Below are calculated distance to the site's neighbours and change in volume per atom for 15 point defects in crystals that contain nitrogen. The calculations used PET-OMat-S+D3(BJ) and ran in UPET.

| crystal | crystal structure | defect | mean distance to neighbours (Å) | change in volume (%) |
|---|---|---|---|---|
| ScAlGaN3 | I4mm | 16.7% S, −2% biaxial strain in the (001) plane | 2.46 | 18.65 |
| AlB2N3 | P3m1 | 25% Si | 1.87 | 7.74 |
| Si3N4 | P6_3/m | 8.33% In | 2.03 | 5.02 |
| Si5GeN8 | I-4 | Sb-doped, cell of 28 atoms | 2.06 | 4.21 |
| Si3Ge3N8 | Imm2 | In-doped, cell of 28 atoms | 2.03 | 3.98 |
| NaLiSi2Ge2N6 | Cm | 16.7% C | 1.86 | 2.63 |
| GaAlN2 | C222 | Cd-doped, −1.5% biaxial strain in the (110) plane, cell of 32 atoms | 2.17 | 2.13 |
| Y2ScIn3N6 | C2 | 16.7% C | 2.38 | 1.70 |
| GaN | wurtzite | Hf-doped, cell of 36 atoms | 2.04 | 1.67 |
| InN | wurtzite | 12.5% Sn | 2.12 | 1.45 |
| Ga3AlN4 | Cmmm | 12.5% C | 2.09 | 1.39 |
| ZrNCl | R-3m | S-doped, cell of 24 atoms | 2.83 | 0.13 |
| GaIn2N3 | P3m1 | Al-doped, cell of 36 atoms | 1.97 | -0.50 |
| Sc2InN3 | Immm | Al-doped, cell of 30 atoms | 2.15 | -1.57 |
| MgGeN2 | Pna2_1 | B-doped, cell of 32 atoms | 1.63 | -3.08 |

In this set, the change in volume per atom does not track the distance to the site's neighbours. The two seem unrelated. The distance to the site's neighbours ranges from 1.63 Å for B-doped MgGeN2 up to 2.83 Å for S-doped ZrNCl.